## Volume per atom and net spin moment per atom in crystals that contain manganese

The table below lists the volume per atom and net spin moment per atom of 12 crystals that contain manganese, all of which I calculated with r2SCAN in the unnamed code.

| crystal | volume per atom (Å³) | net moment per atom (μB) |
|---|---|---|
| MnFeNi6 (Cmmm) | 11.00 | 1.36 |
| MnCo3 (Cu3Au type) | 11.74 | 2.26 |
| MnCoIrSi (F-43m) | 12.36 | 1.25 |
| Mn3Ga2InNi6 (P-3m1) | 12.59 | 1.21 |
| Mn2SiGe (P2_1) | 12.65 | 1.06 |
| MnFe3 (Cu3Au type) | 12.80 | 3.03 |
| MnInNi2 (Heusler) | 13.69 | 1.22 |
| MnRhP4 (P2/m) | 13.79 | 0.08 |
| TiMnF6 (R-3) | 13.80 | 0.62 |
| CaMnF6 (Fm-3m) | 16.56 | 0.38 |
| MnSe (rock salt) | 19.93 | 0.00 |
| MnCuAgSnSe4 (I-4) | 25.29 | 0.62 |

A larger net spin moment per atom mostly goes with a smaller volume per atom in this table. Compare MnFe3 and MnCoIrSi. Although the net spin moment per atom of MnFe3 (3.03 μB) is larger than that of MnCoIrSi (1.25 μB), the volume per atom of MnFe3 (12.80 Å³) is larger than that of MnCoIrSi (12.36 Å³). The volume per atom ranges from 11.00 Å³ for MnFeNi6 to 25.29 Å³ for MnCuAgSnSe4.